The unnamed code was used to calculate effective hole mass, band gap and maximum zone-centre phonon frequency without LO shift at the PBE level for 11 crystals of four elements, and the table reports the values obtained.

```
crystal             hole mass (mₑ)  band gap (eV)  max. phonon at Γ, no LO shift (cm⁻¹)
MgPb2Te2Se (P-3m1)           0.184          0.476                                198.49
Al3GaIn2P6 (P3m1)            0.319          1.135                                447.16
Ca2CdHgS4 (P3m1)             0.370          0.883                                313.34
Sc3AlGaN5 (Imm2)             0.444          0.878                                664.43
Y2Sc2InN5 (C2/m)             0.523          0.757                                577.60
TaPb2BiO6 (Amm2)             0.687          1.903                                796.19
HfTiZn2O6 (C2/m)             0.853          2.330                                738.48
RbCa2AsSe (I-4m2)            1.337          0.330                                235.86
LaLu2BiO6 (P-3m1)            1.744          1.277                                566.80
Cs3La3Si2Cl4 (Cc)            2.195          0.768                                295.89
Li2NbBiO6 (R-3)              2.231          1.298                                721.62
```

Maximum zone-centre phonon frequency without LO shift ranges from 198.49 cm⁻¹ for MgPb2Te2Se to 796.19 cm⁻¹ for TaPb2BiO6. In general, where the band gap is larger, the maximum zone-centre phonon frequency without LO shift is higher too.

Ca2CdHgS4 and Y2Sc2InN5 deviate from this tendency. Ca2CdHgS4 has the larger band gap of the two (0.883 eV against 0.757 eV), yet its maximum zone-centre phonon frequency without LO shift is lower than that of Y2Sc2InN5 (313.34 cm⁻¹ against 577.60 cm⁻¹). The band gap is almost equal for Ca2CdHgS4 (0.883 eV) and Sc3AlGaN5 (0.878 eV). The maximum zone-centre phonon frequency without LO shift, however, differs clearly: 313.34 cm⁻¹ against 664.43 cm⁻¹. Averaged over the 4 crystals that contain oxygen, the maximum zone-centre phonon frequency without LO shift is 705.77 cm⁻¹. Averaged over the rest, it is 390.40 cm⁻¹.